# Density, formation energy and mean nearest-neighbour distance of crystals that contain thorium

For 12 crystals that contain thorium, the table reports the density, formation energy and mean nearest-neighbour distance, computed at the r2SCAN level in VASP 6.6.1.

| crystal | density (g/cm³) | formation energy (eV/atom) | mean nearest-neighbour distance (Å) |
|---|---|---|---|
| ThCo2H2 (P6/mmm) | 10.55 | -0.171 | 1.941 |
| ThRh2Si2 (I4/mmm) | 9.62 | -1.148 | 2.573 |
| ThCu2Ge2 (P4/nmm) | 9.54 | -0.522 | 2.577 |
| ThAu2Ge2 (P4/nmm) | 12.44 | -0.492 | 2.701 |
| ThCu2Pb2 (P4/nmm) | 11.55 | -0.126 | 2.753 |
| ThAl2Pt (Cmcm) | 9.90 | -0.900 | 2.792 |
| ThHfPd6 (P6_3/mmc) | 12.69 | -0.895 | 2.827 |
| Th3ScAs4 (Pm-3m) | 8.27 | -1.549 | 2.967 |
| ThSbSe (P4/nmm) | 8.89 | -1.458 | 3.038 |
| ThGeTe (I4/mmm) | 8.72 | -1.141 | 3.103 |
| Th5Sb3 (P6_3/mcm) | 10.28 | -0.787 | 3.193 |
| Th3Pb2 (P4/mbm) | 11.61 | -0.434 | 3.244 |

ThCu2Pb2 shows the highest formation energy in the set, -0.126 eV/atom, while Th3ScAs4 shows the lowest, -1.549 eV/atom. The density and the formation energy broadly increase together: where the density is higher, the formation energy is usually higher. The tendency does not hold for ThHfPd6 and ThCo2H2. Although the density of ThHfPd6 is higher (12.69 g/cm³ compared with 10.55 g/cm³), its formation energy, -0.895 eV/atom, is lower than that of ThCo2H2, -0.171 eV/atom. ThAu2Ge2 and ThCu2Pb2 also do not follow the tendency. The density of ThAu2Ge2 is 12.44 g/cm³ and that of ThCu2Pb2 is 11.55 g/cm³, so ThAu2Ge2 has the higher density. Its formation energy, however, is -0.492 eV/atom, which is lower than the -0.126 eV/atom of ThCu2Pb2. ThRh2Si2 and ThCu2Ge2 have nearly the same density (9.62 g/cm³ and 9.54 g/cm³) but clearly different values of the formation energy (-1.148 eV/atom and -0.522 eV/atom).